Collected below are 8 crystals of space group Pmmm that contain selenium and their lattice parameter a and longitudinal speed of sound, each value the result of a PBEsol calculation in VASP.

<table>
<tr><th>crystal</th><th>a (Å)</th><th>longitudinal speed of sound (km/s)</th></tr>
<tr><td>Pb4Te3Se</td><td>4.4952</td><td>3.2</td></tr>
<tr><td>Pb4Te2SeS</td><td>4.4156</td><td>3.3</td></tr>
<tr><td>Pb4TeSe2S</td><td>4.3234</td><td>3.3</td></tr>
<tr><td>Pb4SeS3</td><td>4.2090</td><td>3.6</td></tr>
<tr><td>Sn4TeSe2S</td><td>4.2170</td><td>3.8</td></tr>
<tr><td>Mg3PtTe2Se2</td><td>4.0079</td><td>4.1</td></tr>
<tr><td>Mg3CdTe2Se2</td><td>4.0668</td><td>4.4</td></tr>
<tr><td>Ge4TeSe2S</td><td>3.9528</td><td>4.7</td></tr>
</table>

As a rule, the longitudinal speed of sound falls as the lattice parameter a rises in this table. Sn4TeSe2S and Pb4SeS3 go against this tendency. Sn4TeSe2S has the larger lattice parameter a (4.2170 Å against 4.2090 Å), yet its longitudinal speed of sound is higher than that of Pb4SeS3: 3.8 km/s compared with 3.6 km/s. In the series Ge4TeSe2S 3.9528 Å, Sn4TeSe2S 4.2170 Å, Pb4TeSe2S 4.3234 Å, only one element changes, moving down its group, and the lattice parameter a grows every time.